Calculated Young's modulus, transverse speed of sound and mean nearest-neighbour distance of crystals of space group C2 that contain antimony

Young's modulus, transverse speed of sound and mean nearest-neighbour distance, calculated with PET-OMAD-S in UPET, for 11 crystals of space group C2 that contain antimony. Values are below.

| crystal | Young's modulus (GPa) | transverse speed of sound (km/s) | mean nearest-neighbour distance (Å) |
|---|---|---|---|
| Ga6SbAs2P3 | 99.4 | 2.85 | 2.41 |
| Ga6Sb2AsP3 | 93.1 | 2.73 | 2.43 |
| Al3Ga6InSb2P12 | 72.0 | 2.64 | 2.38 |
| Zn2Sn2SbP3 | 80.2 | 2.49 | 2.43 |
| Al2In2SbAs2P | 73.7 | 2.47 | 2.48 |
| Mg2Ge2SbAs2P | 57.9 | 2.32 | 2.44 |
| Al2Ga2InSb4As | 65.8 | 2.25 | 2.62 |
| Al2GaIn2Sb4As | 62.5 | 2.18 | 2.64 |
| Al2GaIn3Sb6 | 59.9 | 2.12 | 2.71 |
| AlGa2In3Sb6 | 58.7 | 2.06 | 2.71 |
| Zn2Sn2Sb3P | 59.4 | 2.02 | 2.50 |

Trend: higher transverse speed of sound, smaller mean nearest-neighbour distance. It holds for most rows, not all. Al2GaIn2Sb4As is an exception with respect to Zn2Sn2Sb3P. Its transverse speed of sound is higher (2.18 km/s against 2.02 km/s), but its mean nearest-neighbour distance is larger (2.64 Å against 2.50 Å).